**Volume per atom, formation energy and band gap across crystals that contain magnesium**

For 8 crystals that contain magnesium, I give the volume per atom, formation energy and band gap below. These are calculated values, obtained with WC as implemented in SIESTA.

| crystal | structure | volume per atom (Å³) | formation energy (eV/atom) | band gap (eV) |
|---|---|---|---|---|
| Mg2GeSnO6 | C2/m | 10.296 | -2.021 | 1.8 |
| MgZnO2 | Pmc2_1 | 11.965 | -2.231 | 2.0 |
| SrMgF4 | P4/mmm | 13.149 | -3.703 | 5.7 |
| MgTa2Au | Pmmm | 17.514 | 0.149 | 0.0 |
| MgGa2P2 | R-3m | 19.499 | -0.388 | 0.0 |
| CaYMg4 | P-6m2 | 26.215 | -0.106 | 0.0 |
| MgHgSe2 | P3m1 | 28.311 | -0.765 | 0.4 |
| MgHgSn2As4 | I-4 | 28.483 | -0.153 | 0.0 |

The band gap and the formation energy tend to move in opposite directions in this table.